Calculated values of surface energy and mean nearest-neighbour distance for films that contain zirconium

The surface energy and mean nearest-neighbour distance shown in the table for 13 films that contain zirconium are not measured but computed, using PET-OMAD-S as implemented in UPET 0.3.1.

| crystal | crystal structure | film | surface energy (J/m²) | mean nearest-neighbour distance (Å) |
|---|---|---|---|---|
| BaZrS3(100) | Pnma | 14.2 Å | 0.562 | 2.58 |
| ZrCu2WO6(11-20) | R-3 | 7.8 Å | 0.977 | 1.86 |
| ZrSiC2(11-20) | P3m1 | 6.6 Å | 1.274 | 1.94 |
| ZrSn2(010) | Fddd | 4.8 Å | 1.307 | 2.92 |
| ZrHfN2(110) | P4/mmm | 9.1 Å | 1.414 | 2.20 |
| ZrSiTe(100) | P4/nmm | 20.4 Å | 1.480 | 2.75 |
| Zr2CuPt(110) | P4/mmm | 4.7 Å | 1.519 | 2.68 |
| Zr2Ir(101) | I4/mcm | 4.3 Å | 1.770 | 2.56 |
| Zr3Ti2C5(010) | C2/m | 9.2 Å | 1.778 | 2.18 |
| ZrTa2C3(001) | I4/mmm | 20.3 Å | 1.818 | 2.19 |
| ZrSi(010) | Pnma | 9.4 Å | 1.972 | 2.55 |
| Zr2TaGe2(100) | P4/mbm | 10.4 Å | 2.321 | 2.65 |
| ZrN(11-20) | NiAs type | 11.1 Å | 2.541 | 2.19 |

The mean nearest-neighbour distance ranges from 1.86 Å for ZrCu2WO6(11-20) up to 2.92 Å for ZrSn2(010), so these two crystals mark the smallest and the largest mean nearest-neighbour distance in the table. In this table, the surface energy and the mean nearest-neighbour distance show no clear relation to each other.